Calculated change in volume per atom and distance to the site's neighbours for 11 point defects in crystals that contain phosphorus follow. Method: PET-MAD-S 1.6, program: UPET 0.3.1.

| crystal | crystal structure | defect | change in volume (%) | mean distance to neighbours (Å) |
|---|---|---|---|---|
| Mg2PN3 | Cmc2_1 | 12.5% As | 1.3 | 1.7808 |
| LiPF6 | R-3 | Nb-doped, cell of 32 atoms | 7.7 | 1.8987 |
| ZnSnP2 | I-42d | N-doped, cell of 32 atoms | -3.2 | 2.1413 |
| Ga4PN3 | P-43m | S-doped, cell of 32 atoms | -0.3 | 2.2681 |
| NiMoP | P-62m | 11.1% As | 1.2 | 2.2850 |
| AlGa3As2P2 | Pm | 8.33% Si, +1.6% biaxial strain in the (001) plane | -0.2 | 2.3599 |
| SrIrP | P2_13 | 12.5% As | 1.2 | 2.4078 |
| Al2Ga2Sb3P | Pm | 16.7% Sn | 0.0 | 2.6257 |
| CdSnP2 | R3m | Sb-doped, cell of 28 atoms | 2.0 | 2.6929 |
| WMoSb2P2 | Cm | 25% Te | 0.6 | 2.7140 |
| Pb2PF | R-3m | 12.5% S | 0.2 | 2.9503 |

In this set, distance to the site's neighbours does not follow change in volume per atom in any clear way.